Minimum direct gaps of crystals of space group Pmmn: calculated values

The minimum direct gaps of 6 crystals of space group Pmmn are given below. These values come from calculations with rev-vdW-DF2 in Quantum ESPRESSO. Note on the mass column: it comes from the formula alone, not from the calculations.

```
crystal  mean atomic mass (u)  minimum direct gap (eV)
LuSBr                    95.6                      2.8
WMoSe4                   99.3                      1.1
AlBN2                    16.5                      3.7
WMoTe4                  131.7                      0.8
GaSBr                    60.6                      1.4
Sn2PbO3                  82.1                      2.1
```

Look at the column for the minimum direct gap. Its largest entry, 3.7 eV, is that of AlBN2. Its smallest entry, 0.8 eV, is that of WMoTe4. There is a general trend between the minimum direct gap and the mean atomic mass. It is not strict, but a larger minimum direct gap mostly means a lower mean atomic mass. An example against the trend is LuSBr compared with GaSBr. With 2.8 eV against 1.4 eV, LuSBr has the larger minimum direct gap. Its mean atomic mass, however, is higher: 95.6 u against 60.6 u.